Below are calculated band gap and effective hole mass for 10 crystals of space group R3. The values come from LDA calculations run in VASP 6.6.1.

| crystal | band gap (eV) | hole mass (mₑ) |
|---|---|---|
| TiPbBi2O6 | 1.9 | 0.9 |
| Zn6TeSe5 | 1.2 | 0.2 |
| Li7TaO6 | 4.5 | 1.1 |
| BaSr2Al3Si3H3 | 0.5 | 0.5 |
| Al3GaS6 | 1.8 | 0.6 |
| Al3GaSe6 | 0.7 | 0.5 |
| NaLiTaVO6 | 2.2 | 2.6 |
| Zr3Si3N8 | 2.4 | 1.4 |
| Li7TaSe6 | 0.7 | 0.3 |
| ScAlGa2Se6 | 0.6 | 0.8 |

Across the table, effective hole mass and band gap largely rise together. ScAlGa2Se6 and Zn6TeSe5 do not follow this: ScAlGa2Se6 has the larger effective hole mass (0.8 mₑ against 0.2 mₑ), but its band gap is smaller (0.6 eV against 1.2 eV). NaLiTaVO6 and Li7TaO6 also depart from the trend. The effective hole mass of NaLiTaVO6 is larger, 2.6 mₑ compared with 1.1 mₑ, but its band gap of 2.2 eV is smaller than the 4.5 eV of Li7TaO6. Averaged over the 3 crystals that contain oxygen, the band gap is 2.9 eV, against 1.1 eV for the rest.

Whether every crystal here can be synthesised is not established by the calculations, and some are purely hypothetical.